# Mean nearest-neighbour distance and formation energy of crystals that contain oxygen

In this example we look at 10 crystals that contain oxygen. For each of them the table gives the mean nearest-neighbour distance and formation energy, all calculated with PW91 using SIESTA.

| crystal | structure | mean nearest-neighbour distance (Å) | formation energy (eV/atom) |
|---|---|---|---|
| LaScO3 | Pnma | 2.17 | -3.7589 |
| Lu2O3 | C2/m | 2.20 | -3.6173 |
| Sc3AlO6 | R3 | 1.99 | -3.5094 |
| BaSrHfTiO6 | Cm | 2.17 | -3.3870 |
| LiHf2InO6 | Pmm2 | 2.03 | -2.6645 |
| AlGaO3 | R3c | 1.90 | -2.4546 |
| MgZnO2 | C2 | 2.00 | -2.1196 |
| Si2N2O | Cmc2_1 | 1.69 | -1.6756 |
| Zn3CdO4 | P3m1 | 2.00 | -1.4813 |
| GeCO4 | Cc | 1.54 | -1.1416 |

- There is a clear inverse trend between the formation energy and the mean nearest-neighbour distance. On the whole, the crystals with a higher formation energy show a smaller mean nearest-neighbour distance.
- Not every pair follows the trend, however. Zn3CdO4 has a higher formation energy than AlGaO3, with -1.4813 eV/atom compared with -2.4546 eV/atom, but its mean nearest-neighbour distance of 2.00 Å is larger than the 1.90 Å of AlGaO3.
- If we sort the table by formation energy, GeCO4 comes out on top with -1.1416 eV/atom, and LaScO3 sits at the bottom with -3.7589 eV/atom.